We consider 10 crystals of space group P-4m2 that contain phosphorus. Their volume per atom and density were calculated at the PET-OMat-S level with UPET and are listed in the table. Only the mean atomic mass is not a computed quantity here, as it is determined by the formula.

\begin{tabular}{lrrr}
\hline
crystal & mean atomic mass (u) & volume per atom (Å³) & density (g/cm³) \\
\hline
Li2FeCoP2 & 31.77 & 13.163 & 4.01 \\
Al3InP4 & 39.96 & 22.122 & 3.00 \\
B2SbP & 43.59 & 14.803 & 4.89 \\
Al3GaIn2P6 & 47.18 & 22.567 & 3.47 \\
AlGa7P8 & 47.68 & 20.867 & 3.79 \\
AlGa2InP4 & 50.64 & 22.175 & 3.79 \\
AlGaAsP & 50.65 & 22.203 & 3.79 \\
Al2SbP & 51.67 & 25.189 & 3.41 \\
Ga2SbP & 73.05 & 25.243 & 4.80 \\
In2SbP & 95.59 & 31.281 & 5.07 \\
\hline
\end{tabular}

Among these crystals, In2SbP has the largest volume per atom, 31.281 Å³, and Li2FeCoP2 the smallest, 13.163 Å³. Crystals with a higher mean atomic mass tend to have a larger volume per atom as well, although the trend is not strict. AlGa2InP4 runs against this trend. Its mean atomic mass is higher than that of Al3GaIn2P6 (50.64 u against 47.18 u), yet its volume per atom is smaller (22.175 Å³ against 22.567 Å³). In the series B2SbP 14.803 Å³, Al2SbP 25.189 Å³, Ga2SbP 25.243 Å³, In2SbP 31.281 Å³, only one element changes, moving down a group of the periodic table, and the volume per atom rises at each step.